**Electron affinity, band gap, surface energy and mean nearest-neighbour distance of films that contain hafnium**

This table holds calculated electron affinity, band gap, surface energy and mean nearest-neighbour distance for 7 films that contain hafnium. The method was PBEsol, and the program VASP 6.6.1.

\begin{tabular}{lrrrrrr}
\hline
crystal & crystal structure & film & electron affinity (eV) & band gap (eV) & surface energy (J/m²) & mean nearest-neighbour distance (Å) \\
\hline
HfWN2O2(010) & Pc & 10.1 Å & 5.1 & 2.095 & 0.66 & 1.9206 \\
HfTiO4(001) & P2/c & 5.0 Å & 3.2 & 2.844 & 1.21 & 1.9248 \\
Hf3TiO8(001) & Immm & 10.1 Å & 5.4 & 1.520 & 1.11 & 1.9705 \\
HfTa2O6(11-20) & P-3m1 & 7.2 Å & 4.0 & 0.269 & 0.69 & 1.9815 \\
ZrHfO4(010) & Pmmn & 8.9 Å & 2.1 & 3.063 & 1.57 & 2.0493 \\
SrHf2PbO6(100) & I-42m & 5.7 Å & 1.4 & 3.733 & 1.06 & 2.0520 \\
HfPbO3(001) & Pnma & 8.7 Å & 3.5 & 1.921 & 1.22 & 2.1006 \\
\hline
\end{tabular}

The data indicate that a smaller electron affinity is usually found alongside a larger band gap. HfWN2O2(010) and HfTa2O6(11-20) do not follow the tendency. The band gap is 2.095 eV for HfWN2O2(010) and 0.269 eV for HfTa2O6(11-20), so larger for HfWN2O2(010), while the electron affinity of HfWN2O2(010) (5.1 eV) is larger than that of HfTa2O6(11-20) (4.0 eV). Of all entries, Hf3TiO8(001) has the largest electron affinity (5.4 eV) and SrHf2PbO6(100) the smallest (1.4 eV).